Films with (010) faces that contain oxygen: electron affinity, minimum direct gap and ionisation energy

The electron affinity, minimum direct gap and ionisation energy given here for 9 films with (010) faces that contain oxygen are calculated values (HSE06@PBE, GPAW). Atomic positions and cell parameters were taken from earlier relaxations with PBE.

```
crystal       crystal structure                   film  electron affinity (eV)  minimum direct gap (eV)  ionisation energy (eV)
TaNO(010)                P2_1/c                  5.1 Å                     2.3                    1.807                    4.11
ZrHfO4(010)                Pmmn                  5.4 Å                     1.7                    4.390                    6.06
Zr2WO6(010)                   –  8 Å, W at the surface                     3.4                    2.748                    6.12
MgBe3O4(010)                 Cm                  4.3 Å                     1.9                    5.302                    7.14
MgZn3O4(010)                 Cm                  6.6 Å                     3.9                    3.484                    7.42
MgZn2O3(010)               Imm2                  9.8 Å                     4.2                    3.412                    7.63
AlInO3(010)                  Cc                  9.2 Å                     4.3                    3.688                    7.93
ZrHf3O8(010)               Immm                 10.3 Å                     3.7                    4.621                    8.21
TaGaO4(010)              Pmc2_1                 15.0 Å                     4.2                    4.688                    8.84
```

AlInO3(010) has the largest electron affinity of all entries, 4.3 eV, while ZrHfO4(010) has the smallest electron affinity, 1.7 eV. In general, the ionisation energy is higher where the electron affinity is larger. Although the electron affinity of MgZn2O3(010) (4.2 eV) is larger than that of ZrHf3O8(010) (3.7 eV), the ionisation energy of MgZn2O3(010) (7.63 eV) is lower than that of ZrHf3O8(010) (8.21 eV).